The table lists the Poisson's ratio, elastic constant C12 and minimum direct gap of 16 crystals that contain silicon, which I calculated with LDA in CP2K.

| crystal | structure | Poisson's ratio | C12 (GPa) | minimum direct gap (eV) |
|---|---|---|---|---|
| SnSiO4 | F-43m | 0.39 | 102.47 | 3.227 |
| Si3Ge | R-3m | 0.22 | 49.86 | 0.370 |
| SiSeS | P3m1 | 0.22 | 44.97 | 1.405 |
| Si4Ge5Sn | I-4 | 0.21 | 41.00 | 1.217 |
| Si3Ge3N8 | R3 | 0.26 | 144.63 | 3.610 |
| ZrSiO4 | F-43m | 0.42 | 102.18 | 4.905 |
| Mg2Si | antifluorite | 0.16 | 21.38 | 1.803 |
| SiGe9 | R3m | 0.20 | 38.28 | 0.416 |
| SiGe7 | P-43m | 0.20 | 47.65 | 0.577 |
| SiS2 | P3_221 | 0.30 | 33.81 | 2.267 |
| Si7Ge | P-43m | 0.22 | 61.05 | 0.354 |
| Si5Ge3 | P-43m | 0.21 | 56.92 | 0.420 |
| SiO2 | R32 | 0.33 | 27.14 | 7.236 |
| Si3N4 | Fd-3m | 0.17 | 192.96 | 3.350 |
| Si7Sn3 | R3m | 0.23 | 42.26 | 0.272 |
| SiC7 | P-43m | 0.12 | 159.98 | 3.005 |

In this table I see no clear relation between the elastic constant C12 and the minimum direct gap. The highest elastic constant C12 I found is that of Si3N4 (192.96 GPa). The lowest elastic constant C12 is that of Mg2Si (21.38 GPa).